**Calculated Poisson's ratio and transverse speed of sound of crystals that contain scandium**

This table gives calculated Poisson's ratio and transverse speed of sound for 11 crystals that contain scandium. The method is PET-OMAD-S, and the calculations were done in UPET 0.3.1. No calculation lies behind the mean atomic mass. It follows directly from the formula.

\begin{tabular}{lrrrr}
\hline
crystal & structure & mean atomic mass (u) & Poisson's ratio & transverse speed of sound (km/s) \\
\hline
Sc4AlInSb6 & Cm & 87.68 & 0.436 & 1.2 \\
Sc4NiPd3Sb4 & P-43m & 87.07 & 0.296 & 2.6 \\
Sc2AlNi3 & P-3m1 & 48.83 & 0.341 & 2.8 \\
ScCuAs2 & P4/nmm & 64.59 & 0.269 & 2.9 \\
ScTaO4 & P2/c & 48.32 & 0.322 & 3.2 \\
Sc2SeS & P4/mmm & 50.24 & 0.281 & 3.3 \\
Sc2GeS4 & Cccm & 41.54 & 0.253 & 3.5 \\
YSc2In3N6 & Imm2 & 50.61 & 0.248 & 4.0 \\
ScAlIn2N4 & R-3m & 44.70 & 0.270 & 4.0 \\
ScAlN2 & P-4m2 & 24.99 & 0.336 & 4.3 \\
YSc2Al3N6 & C2/m & 28.65 & 0.212 & 5.5 \\
\hline
\end{tabular}

At one end of the transverse speed of sound column stands YSc2Al3N6 with 5.5 km/s. At the other end stands Sc4AlInSb6 with 1.2 km/s. As a rule here, the mean atomic mass is lower in crystals whose transverse speed of sound is higher. Not every crystal fits. YSc2In3N6 has the higher transverse speed of sound (4.0 km/s, against 3.2 km/s for ScTaO4) but the higher mean atomic mass (50.61 u, against 48.32 u). Taken as a group, the 4 crystals that contain nitrogen have a mean transverse speed of sound of 4.5 km/s. The remaining crystals have a mean of 2.8 km/s.